Table of density of states near the Fermi level, change in volume per atom and substitution energy, point defects in crystals that contain silicon

Calculations with r2SCAN in the unnamed code were carried out for 8 point defects in crystals that contain silicon. The table gives the resulting density of states near the Fermi level, change in volume per atom and substitution energy.

| crystal | crystal structure | defect | DOS within 0.4 eV of the Fermi level (states/eV per atom) | change in volume (%) | substitution energy (eV) |
|---|---|---|---|---|---|
| Nb3Si | Pm-3n | Ta-doped, cell of 32 atoms | 1.0 | −0.01 | 0.1 |
| Ta2Si | Ibam | As-doped, −1% biaxial strain in the (100) plane, cell of 24 atoms | 0.5 | 0.18 | 1.0 |
| ZrHfTi2Si4 | P-1 | Ga-doped, cell of 32 atoms | 0.3 | 0.56 | 0.4 |
| NbSi2 | P6_422 | W-doped, cell of 27 atoms | 0.3 | −1.02 | 0.9 |
| LaCu2Si2 | I4/mmm | Pt-doped, cell of 25 atoms | 0.3 | 0.85 | −1.3 |
| Ba2SrSi6 | P-1 | Rb-doped, cell of 36 atoms | 0.2 | 0.57 | 1.6 |
| Co3NiSi8 | I4/mmm | Cu-doped, cell of 48 atoms | 0.2 | 0.43 | 1.4 |
| Si2GeC | P3m1 | B-doped, cell of 48 atoms | 0.1 | 0.95 | −1.1 |

On the whole, the density of states near the Fermi level is lower where the change in volume per atom is larger, though the tendency is not strict. Pt-doped LaCu2Si2 and Cu-doped Co3NiSi8 run against this tendency. Pt-doped LaCu2Si2 has the larger change in volume per atom of the two (0.85 % against 0.43 %), yet its density of states near the Fermi level is higher (0.3 states/eV per atom against 0.2 states/eV per atom). Of the crystals in the table, Ta-doped Nb3Si has the highest density of states near the Fermi level (1.0 states/eV per atom) and B-doped Si2GeC the lowest (0.1 states/eV per atom). The defect energies are for neutral defects, with atoms exchanged against the pure elements.